Calculated minimum optical phonon frequency and maximum zone-centre phonon frequency without LO shift of crystals of space group R-3m

The following table holds calculated values of the minimum optical phonon frequency and maximum zone-centre phonon frequency without LO shift for 6 crystals of space group R-3m. The calculations were done with PET-OMAD-S in UPET. The column with the mean atomic mass is given by the formula alone and is not a calculated result.

```
crystal	min. optical phonon at Γ (cm⁻¹)	max. phonon at Γ, no LO shift (cm⁻¹)	mean atomic mass (u)
YSc4N5	116.34	643.42	33.9
AgHF2	109.81	1628.69	36.7
ZrTiC2	217.52	691.45	40.8
SnPbSe2	34.81	137.27	121.0
YTlTe2	45.01	176.03	137.1
Pb2TeSe	46.89	117.25	155.2
```

The maximum zone-centre phonon frequency without LO shift ranges from 117.25 cm⁻¹ for Pb2TeSe to 1628.69 cm⁻¹ for AgHF2. Where the maximum zone-centre phonon frequency without LO shift is higher, the mean atomic mass is mostly lower. Against this tendency, AgHF2 has a higher maximum zone-centre phonon frequency without LO shift than YSc4N5 (1628.69 cm⁻¹ against 643.42 cm⁻¹) and still a higher mean atomic mass (36.7 u against 33.9 u).